## Shear modulus, elastic constant C33, heat capacity at 300 K and elastic constant C44 of crystals that contain phosphorus

Listed below are the shear modulus, elastic constant C33, heat capacity at 300 K and elastic constant C44 of 18 crystals that contain phosphorus, as calculated using PET-OMAD-S and the UPET code.

```
crystal            shear modulus (GPa)  C33 (GPa)  isobaric heat capacity at 300 K (J/(K·mol of atoms))  C44 (GPa)
BPSe4 (I-4)                       17.1       44.6                                                  21.5      27.16
KRh2P2 (I4/mmm)                   36.9       52.0                                                  22.9      23.78
GaIn2Sb2P (I-4m2)                 24.6       72.0                                                  23.7      32.51
Ga2BiP (I-42d)                    29.5       78.9                                                  23.3      40.14
AlIn2AsP2 (I-4m2)                 30.6       92.3                                                  22.5      39.92
AlIn4P5 (I-4m2)                   32.5       94.7                                                  22.3      43.57
Ga2SbP (I-42d)                    37.1       95.3                                                  23.0      50.15
AlGa2AsP2 (I-4m2)                 42.2      111.3                                                  22.1      55.78
CaRu2P2 (I4/mmm)                  80.6      114.4                                                  22.3      72.60
In4AsP3 (R3m)                     29.9      116.3                                                  23.0      25.74
BeSnP2 (I-42d)                    44.1      119.2                                                  20.5      56.32
Al2InAsP2 (P3m1)                  33.8      139.7                                                  22.0      29.80
NaPN2 (I-42d)                     87.1      161.6                                                  16.1     116.42
Al2BP3 (P3m1)                     51.6      223.5                                                  19.5      45.93
AlBP2 (R3m)                       63.3      271.4                                                  18.7      59.64
MoP (I4_1md)                      89.9      287.2                                                  21.5      85.62
InBPN (R3m)                       64.5      298.9                                                  17.7      42.89
Al2PN (R-3m)                      54.3      336.1                                                  21.1      96.69
```

Of all entries, GaIn2Sb2P shows the highest heat capacity at 300 K, 23.7 J/(K·mol of atoms), and NaPN2 the lowest, 16.1 J/(K·mol of atoms). As a rule, though not without exceptions, crystals whose heat capacity at 300 K is higher have a lower elastic constant C33. An exception is In4AsP3: its heat capacity at 300 K (23.0 J/(K·mol of atoms)) is higher than that of BPSe4 (21.5 J/(K·mol of atoms)), yet its elastic constant C33 (116.3 GPa) is higher than that of BPSe4 (44.6 GPa). Another departure concerns Al2PN, whose heat capacity at 300 K of 21.1 J/(K·mol of atoms) exceeds the 16.1 J/(K·mol of atoms) of NaPN2, while its elastic constant C33 of 336.1 GPa is higher than the 161.6 GPa obtained for NaPN2. For the 3 crystals that contain nitrogen, the mean heat capacity at 300 K amounts to 18.3 J/(K·mol of atoms). The remaining crystals average 21.9 J/(K·mol of atoms).